I ran AM05 calculations in SIESTA 5.4.2 for 9 crystals that contain sulfur, and the table gives their density of states near the Fermi level and formation energy.

```
crystal          DOS within 0.2 eV of the Fermi level (states/eV per atom)  formation energy (eV/atom)
Na6CS (R-3m)                                                         0.162                       0.239
Li4Tl2CS (R-3m)                                                      0.267                       0.020
Cu2SeS (P-6m2)                                                       0.682                      -0.003
Hg2TeS (R3m)                                                         0.046                      -0.204
NaCu4S4 (P-3m1)                                                      0.282                      -0.371
MnZnSeS (R3m)                                                        0.160                      -0.397
HfWS5 (I4mm)                                                         0.468                      -0.468
LiInS (P4/mmm)                                                       0.329                      -0.574
BaCd2S3 (Cmmm)                                                       0.086                      -0.973
```

In this set, Na6CS has the highest formation energy and BaCd2S3 the lowest formation energy, with values of 0.239 eV/atom and -0.973 eV/atom. The formation energy does not follow the density of states near the Fermi level in any clear way here.